## Effective hole mass, minimum direct gap and volume per atom of crystals of four elements

For 16 crystals of four elements, effective hole mass, minimum direct gap and volume per atom were calculated with PW91 using GPAW 26.7.0. The results are given below. Mean atomic mass is listed for reference. It is determined by the formula and not by the calculations.

```
crystal,hole mass (mₑ),minimum direct gap (eV),mean atomic mass (u),volume per atom (Å³)
CdPbTeSe (Pmm2),0.6,1.30,131.55,38.020
ZnSn2SeS2 (P3m1),0.9,1.70,74.32,31.347
Na2YTe2F (Cmmm),0.7,1.32,68.18,28.769
Sr2P2CCl2 (C2/m),0.9,1.72,45.73,27.470
Mg4TeSeS2 (P3m1),0.5,1.43,45.99,26.459
MgCdSeS (R3m),0.4,1.59,61.94,26.239
Al2Ga4As5P (Cm),0.1,0.73,61.54,23.290
AlGaInP3 (Imm2),0.2,1.34,50.74,22.658
Sr2InAgO4 (P4/mmm),0.6,1.69,57.74,18.053
YAl3Ga2N6 (P3m1),1.0,2.26,32.78,12.265
YScAlN3 (P3m1),0.4,1.56,33.81,11.490
Y2ScAlO6 (P4/mmm),0.8,2.63,34.57,11.478
Lu2ScAlO6 (P4/mmm),0.9,2.96,51.79,11.343
Li2ZrWO6 (R3),2.2,3.25,38.49,11.041
ScAlInN3 (P3m1),0.7,2.25,38.13,10.956
ScAlGaN3 (P3m1),0.7,2.10,30.61,9.920
```

In general, where the minimum direct gap is larger, the effective hole mass is larger too. The tendency does not hold for MgCdSeS compared with Na2YTe2F. Although the minimum direct gap of MgCdSeS is larger (1.59 eV against 1.32 eV), its effective hole mass, 0.4 mₑ, is smaller than the 0.7 mₑ of Na2YTe2F.

Mean effective hole mass: 1.1 mₑ for the 4 crystals that contain oxygen, 0.6 mₑ for the remaining crystals. Effective hole mass ranges from 0.1 mₑ for Al2Ga4As5P to 2.2 mₑ for Li2ZrWO6.